Calculated mean nearest-neighbour distance, density and formation energy for 7 crystals that contain oxygen are given in the table. The calculations used PBE+D3(BJ)-ATM as implemented in the unnamed plane-wave code. The mean atomic mass is not a result of the calculations. It follows directly from the formula.

```
crystal           mean atomic mass (u)  mean nearest-neighbour distance (Å)  density (g/cm³)  formation energy (eV/atom)
BPO4 (I-4)                       17.63                               1.4831              2.8                     −2.3050
TiO2 (P4_2/mnm)                  26.62                               1.9522              4.2                     −3.0527
ZrTiO4 (P4/mmm)                  33.85                               2.1291              5.5                     −3.0756
ScBiS2O (P4/nmm)                 66.81                               2.4146              5.6                     −1.6691
YBiS2O (P4/nmm)                  75.60                               2.4658              5.9                     −1.8455
LaBiS2O (P4/nmm)                 85.60                               2.5228              6.3                     −1.8699
LuBiS2O (P4/nmm)                 92.81                               2.4526              7.4                     −1.7675
```

BPO4 shows the smallest mean nearest-neighbour distance (1.4831 Å), and LaBiS2O the largest (2.5228 Å). As a rule, though not without exceptions, a higher mean atomic mass goes together with a larger mean nearest-neighbour distance in this table. One departure from the trend: LuBiS2O has a higher mean atomic mass than YBiS2O (92.81 u versus 75.60 u), while its mean nearest-neighbour distance is smaller (2.4526 Å versus 2.4658 Å). The mean nearest-neighbour distance rises at every step of the series ScBiS2O 2.4146 Å, YBiS2O 2.4658 Å, LaBiS2O 2.5228 Å, in which one element descends its group.

Some of the crystals considered exist only on paper, and calculations of this type do not indicate which of them can be made.